The table lists the density, minimum optical phonon frequency, bulk modulus and maximum zone-centre phonon frequency without LO shift of 13 crystals of space group R3m, as calculated with PBE+D3(BJ) in the unnamed plane-wave code.

| crystal | density (g/cm³) | min. optical phonon at Γ (cm⁻¹) | bulk modulus (GPa) | max. phonon at Γ, no LO shift (cm⁻¹) |
|---|---|---|---|---|
| GaInTeSe | 5.528 | 42 | 26 | 245.9 |
| Cd2AsI | 5.376 | 29 | 26 | 207.4 |
| ZnSnSe2 | 5.295 | 36 | 28 | 241.1 |
| Cd2PCl | 4.385 | 33 | 33 | 296.1 |
| ScSbTe2S | 5.531 | 57 | 36 | 256.9 |
| BiSbTe3 | 7.278 | 47 | 39 | 158.3 |
| BiSbTe2S | 6.918 | 47 | 40 | 202.6 |
| ScBiTe2Se | 6.787 | 42 | 41 | 236.3 |
| BiAsTe2Se | 7.231 | 47 | 42 | 190.9 |
| AgBiAsI | 7.826 | 53 | 46 | 175.9 |
| ReSeS | 9.220 | 159 | 55 | 355.7 |
| MoTeS | 6.942 | 162 | 60 | 410.4 |
| ZrTiTe2N | 7.022 | 68 | 63 | 490.0 |

In most cases, the minimum optical phonon frequency is higher where the bulk modulus is higher. The tendency is not followed by ScBiTe2Se and ScSbTe2S. Although the bulk modulus of ScBiTe2Se is higher (41 GPa against 36 GPa), its minimum optical phonon frequency is lower than that of ScSbTe2S (42 cm⁻¹ against 57 cm⁻¹).

Averaged over the 4 crystals that contain sulfur, the minimum optical phonon frequency is 106 cm⁻¹, compared with 44 cm⁻¹ for the rest of the table. With 162 cm⁻¹, the minimum optical phonon frequency of MoTeS is the highest in the table. That of Cd2AsI, 29 cm⁻¹, is the lowest.